The table lists the densities of states near the Fermi level of 10 crystals that contain gallium, calculated with r2SCAN+D3(BJ) in VASP 6.6.1. The crystal structures were relaxed beforehand with PBE+D3(BJ). Mean atomic masses are taken from the chemical formula rather than from the calculations.

| crystal | mean atomic mass (u) | DOS within 0.2 eV of the Fermi level (states/eV per atom) |
|---|---|---|
| GaAuSeS (P-6m2) | 94.4 | 0.33 |
| Ga4Te3Se3 (P2/m) | 89.9 | 0.30 |
| Ga2CdPbO6 (P-3m1) | 55.5 | 0.30 |
| GaAlP2 (P-3m1) | 39.7 | 0.29 |
| Ga2SeS2 (P-3m1) | 56.5 | 0.28 |
| GaB3P2N2 (Cm) | 24.0 | 0.14 |
| GaB3As2N2 (Cm) | 35.0 | 0.13 |
| AlGaP2N4 (Pmm2) | 26.8 | 0.12 |
| GaB3SbN3 (Pmm2) | 33.2 | 0.10 |
| GaBSbN (P-6m2) | 54.1 | 0.04 |

Where the mean atomic mass is higher, the density of states near the Fermi level is usually higher too, although the relation is not strict. GaBSbN and GaB3P2N2 run against this trend. The mean atomic mass of GaBSbN is higher (54.1 u versus 24.0 u), while its density of states near the Fermi level is lower (0.04 states/eV per atom versus 0.14 states/eV per atom).